# Calculated minimum direct gap, ionisation energy and surface energy of films that contain potassium

I calculated the minimum direct gap, ionisation energy and surface energy of 14 films that contain potassium with r2SCAN, running GPAW, and set out the values in the table below.

\begin{tabular}{lrrrrr}
\hline
crystal & crystal structure & film & minimum direct gap (eV) & ionisation energy (eV) & surface energy (J/m²) \\
\hline
K2PtC2(11-20) & P-3m1 & 5.1 Å & 1.14 & 1.261 & 0.32 \\
K4HgP2(11-20) & R-3m & 8.4 Å & 0.64 & 2.806 & 0.34 \\
KHgAs(11-20) & P6\_3/mmc & 4.5 Å & 1.40 & 2.857 & 0.38 \\
KSnAs(10-10) & P6\_3mc & 7.1 Å & 0.75 & 3.216 & 0.58 \\
KMgBi(100) & P4/nmm & 7.3 Å & 0.76 & 3.696 & 0.46 \\
KSb2(010) & C2/m & 8.4 Å & 0.45 & 4.003 & 0.33 \\
KSn2AsBr2(11-20) & P-6m2 & 8.3 Å & 0.88 & 4.292 & 0.22 \\
KSeCN(010) & Pbcm & 16.7 Å & 4.20 & 5.830 & 0.20 \\
KCl(110) & CsCl type & 15.9 Å & 5.13 & 5.856 & 0.24 \\
RbKIBr(110) & P4/mmm & 3.5 Å & 4.78 & 5.897 & 0.12 \\
KNO3(11-20) & R3m & 11.0 Å & 3.55 & 6.411 & 0.22 \\
KAlMo2O8(10-10) & P-3m1 & 4.9 Å & 0.78 & 6.498 & 2.24 \\
K2PtBr6(111) & Fm-3m & 5.8 Å & 1.86 & 6.577 & 0.08 \\
KAsF6(11-20) & R-3 & 11.1 Å & 6.40 & 10.057 & 0.10 \\
\hline
\end{tabular}

On the whole, crystals with a larger minimum direct gap have a lower surface energy, although there are exceptions. A counterexample: KCl(110) (minimum direct gap 5.13 eV, surface energy 0.24 J/m²) and K2PtBr6(111) (minimum direct gap 1.86 eV, surface energy 0.08 J/m²). The minimum direct gap of KCl(110) is larger, yet its surface energy is higher.

A further exception concerns KAlMo2O8(10-10) and KSb2(010): KAlMo2O8(10-10) has the larger minimum direct gap (0.78 eV against 0.45 eV), yet its surface energy of 2.24 J/m² is higher than the 0.33 J/m² of KSb2(010). The highest surface energy in the table belongs to KAlMo2O8(10-10) and the lowest to K2PtBr6(111).